The density, band gap, formation energy and net spin moment per atom tabulated here were calculated for 12 crystals of space group R-3. The calculations used rev-vdW-DF2 and were run in VASP.

| crystal | density (g/cm³) | band gap (eV) | formation energy (eV/atom) | net moment per atom (μB) |
|---|---|---|---|---|
| TiCl3 | 2.864 | 0.00 | −1.7894 | 0.25 |
| VCl3 | 2.991 | 0.00 | −1.4139 | 0.50 |
| CrCl3 | 3.011 | 1.60 | −1.2752 | 0.75 |
| CrSiS3 | 3.154 | 0.57 | −0.7093 | 0.60 |
| LiCoPO4 | 3.223 | 0.53 | −1.9372 | 0.43 |
| CoI2O8 | 4.616 | 0.00 | −0.3535 | 0.06 |
| CrSiSe3 | 4.834 | 0.69 | −0.4387 | 0.60 |
| Ag2ReCl6 | 4.983 | 0.50 | −0.6465 | 0.33 |
| Na2ReI6 | 5.136 | 0.54 | −0.7974 | 0.33 |
| CrSiTe3 | 5.621 | 0.40 | −0.1255 | 0.60 |
| Cu2ReBr6 | 5.757 | 0.23 | −0.4669 | 0.33 |
| MnPTe3 | 6.334 | 0.00 | 0.0104 | 0.33 |

There is a general tendency for the density to be higher where the formation energy is higher, although the pattern is not strict. An exception is CoI2O8 compared with Na2ReI6: although the formation energy of CoI2O8 is higher (−0.3535 eV/atom against −0.7974 eV/atom), its density is lower (4.616 g/cm³ against 5.136 g/cm³). Moving down the group within the series CrSiS3 3.154 g/cm³, CrSiSe3 4.834 g/cm³, CrSiTe3 5.621 g/cm³, the density goes up each time.